**Formation energy and volume per atom: values for crystals that contain aluminium**

This table collects calculated formation energy and volume per atom for 10 crystals that contain aluminium. All values come from PET-OMat-S calculations carried out in UPET 0.3.1.

```
crystal              formation energy (eV/atom)  volume per atom (Å³)
TiAl6W (P4/mmm)                         −0.2773                15.426
Ti3AlN (Pm-3m)                          −0.9814                14.080
Al4In4Sb5As3 (Pmm2)                     −0.1824                30.507
YAl2N3 (Pmmm)                           −1.0990                10.876
Ti4AlGaC2 (P-6m2)                       −0.7623                13.917
Al2CoCu3 (R-3m)                          0.1958                14.864
Al4In2As5P (P3m1)                       −0.1399                19.999
Al4PN3 (Amm2)                           −0.9547                12.868
AlMo4Se8 (F-43m)                        −0.6505                20.801
Al4InSb5 (Imm2)                         −0.1336                31.369
```

Crystals with a larger volume per atom tend to have a higher formation energy as well, although the relation is not strict. One exception is Al4In4Sb5As3: its volume per atom of 30.507 Å³ is larger than the 14.864 Å³ of Al2CoCu3, but its formation energy, −0.1824 eV/atom, is lower than that of Al2CoCu3, 0.1958 eV/atom. Among the entries, 3 crystals contain indium. Their mean volume per atom is 27.292 Å³, while that of the others is 14.690 Å³.